### Crystals of three elements: transverse speed of sound, shear modulus and elastic constant C13

We ran LDA calculations in SIESTA on 12 crystals of three elements, and the table shows the resulting transverse speed of sound, shear modulus and elastic constant C13. Note on the columns: the mean atomic mass follows from the formula alone and does not depend on the calculations.

```
crystal          transverse speed of sound (km/s)  shear modulus (GPa)  mean atomic mass (u)  C13 (GPa)
GeSnPb2 (P-4m2)                              1.53                   17                   151         34
Hg6TeS5 (P31m)                               1.25                   12                   124         53
MgHgSe2 (P-4m2)                              1.45                   12                    96         49
HfMoN2 (P-3m1)                               4.23                  214                    76        199
Zn2AsBr (P3m1)                               1.56                   12                    71         14
YAlAs2 (P4/mmm)                              2.86                   42                    66         32
Si6SnPb (R3m)                                3.05                   41                    62         40
Zr3CN (R3c)                                  3.84                  102                    60        127
CdSnO3 (R32)                                 2.64                   51                    56        117
AlGaS3 (R-3)                                 3.36                   42                    39         60
AlInO3 (R3m)                                 3.97                   93                    38        138
SrTiO3 (I4/mcm)                              4.45                  105                    37        128
```

As a rule of thumb for this table, a higher shear modulus goes along with a higher elastic constant C13, though not in every case. One exception to this is YAlAs2, which has a higher shear modulus than Hg6TeS5 (42 GPa against 12 GPa), yet its elastic constant C13 of 32 GPa is lower than the 53 GPa of Hg6TeS5. HfMoN2 shows the highest elastic constant C13 in this set, 199 GPa, and Zn2AsBr the lowest, 14 GPa. If we separate out the 3 crystals that contain oxygen, their mean elastic constant C13 is 128 GPa, against 68 GPa for the remainder of the table.